**Calculated density of states near the Fermi level, change in volume per atom and distance to the site's neighbours for point defects in crystals that contain nitrogen**

Calculations with PBE in the unnamed plane-wave code supplied the density of states near the Fermi level, change in volume per atom and distance to the site's neighbours for the 13 point defects in crystals that contain nitrogen listed here.

```
crystal     crystal structure                      defect  DOS within 0.4 eV of the Fermi level (states/eV per atom)  change in volume (%)  mean distance to neighbours (Å)
ZrHf5TiN7                 R3m                    6.67% Bi                                                       0.33                   2.4                             2.46
Zr4HfC2N3                 R3m  Cl-doped, cell of 30 atoms                                                       0.28                   3.1                             2.60
Hf3InN4                 Pm-3m   P-doped, cell of 32 atoms                                                       0.28                   3.5                             2.47
V2W5N7                   Amm2                     7.14% C                                                       0.47                   0.1                             2.18
TiNb4N5                I4/mmm   W-doped, cell of 50 atoms                                                       0.46                  -0.2                             2.20
HfN                 rock salt   S-doped, cell of 54 atoms                                                       0.31                   1.7                             2.45
Nb2CN                    R-3m                      25% Ti                                                       0.36                  -2.8                             2.18
Hf2TiNb3N6               P3m1   C-doped, cell of 48 atoms                                                       0.32                   0.2                             2.23
HfTiCN                    R3m  Zr-doped, cell of 28 atoms                                                       0.30                   0.2                             2.28
CrMo7N8                    Cm   O-doped, cell of 32 atoms                                                       0.42                   0.5                             2.27
ZrTi2N3                I4/mmm  Mo-doped, cell of 30 atoms                                                       0.41                   0.2                             2.25
Ti6NbN7                  R-3m                     4.76% C                                                       0.43                   0.3                             2.14
Ti3WCN                   Imm2                      20% Mo                                                       0.52                   0.0                             2.07
```

Crystals with a higher density of states near the Fermi level tend, on the whole, to have a smaller distance to the site's neighbours. The tendency does not hold everywhere. For ZrHf5TiN7 with 6.67% Bi, the density of states near the Fermi level is 0.33 states/eV per atom, above the 0.30 states/eV per atom of Zr-doped HfTiCN, but the distance to the site's neighbours of ZrHf5TiN7 with 6.67% Bi, 2.46 Å, is larger than that of Zr-doped HfTiCN, 2.28 Å. Also at odds with the trend are O-doped CrMo7N8 and Nb2CN with 25% Ti. The density of states near the Fermi level of O-doped CrMo7N8, 0.42 states/eV per atom, is higher than that of Nb2CN with 25% Ti, 0.36 states/eV per atom, whereas the distance to the site's neighbours of O-doped CrMo7N8, 2.27 Å, is larger than the 2.18 Å found for Nb2CN with 25% Ti.